**Calculated minimum direct gaps for crystals of space group Cmcm**

The values of minimum direct gaps shown here for 11 crystals of space group Cmcm come from HSE06 calculations carried out in VASP 6.6.1. The crystal structures were relaxed beforehand with PBE. The mean atomic mass depends only on the formula, so it is not an outcome of the calculations.

```
crystal    mean atomic mass (u)  minimum direct gap (eV)
SiGe2                      57.8                      0.7
Si                         28.1                      1.2
K2PdAs2                    66.9                      1.6
K2LiSb                     51.7                      1.6
K2AgSb                     77.0                      2.0
SrCuBiSe3                  99.5                      2.1
BiAsO4                     58.0                      3.3
CsAgCl2                    77.9                      4.1
La3NbO7                    56.5                      4.4
NaHO                       13.3                      4.5
CsKCl2                     60.7                      5.7
```

The table shows no clear relationship between the mean atomic mass and the minimum direct gap. In this set, SiGe2 has the smallest minimum direct gap, at 0.7 eV, and CsKCl2 the largest minimum direct gap, at 5.7 eV. Of the crystals in the table, 3 contain oxygen. Their mean minimum direct gap is 4.1 eV, while that of the others is 2.4 eV.